## Crystals that contain hafnium: minimum direct gaps

The table gives calculated values of the minimum direct gaps for 6 crystals that contain hafnium. The calculations were done in the unnamed plane-wave code with r2SCAN. The crystal structures used here had been relaxed beforehand with a different method, PBEsol. Unlike the other columns, the mean atomic mass was not calculated in the runs but simply worked out from the formula.

\begin{tabular}{lrr}
\hline
crystal & minimum direct gap (eV) & mean atomic mass (u) \\
\hline
Zr3HfO8 (I-42m) & 4.74 & 48.35 \\
HfTiO4 (P2/c) & 3.39 & 48.39 \\
HfSn3O8 (R-3m) & 2.49 & 55.22 \\
Hf3Ge3N8 (Pm) & 2.15 & 61.82 \\
Hf2SnO6 (Immm) & 2.61 & 63.52 \\
Hf4TeO7 (Pmm2) & 0.52 & 79.46 \\
\hline
\end{tabular}

As a rough trend, the minimum direct gap is smaller for crystals whose mean atomic mass is higher. An exception is Hf2SnO6: its mean atomic mass is higher than that of HfSn3O8 (63.52 u against 55.22 u), yet its minimum direct gap is larger (2.61 eV against 2.49 eV). Zr3HfO8 has the largest minimum direct gap in the table (4.74 eV), while the smallest minimum direct gap belongs to Hf4TeO7 (0.52 eV).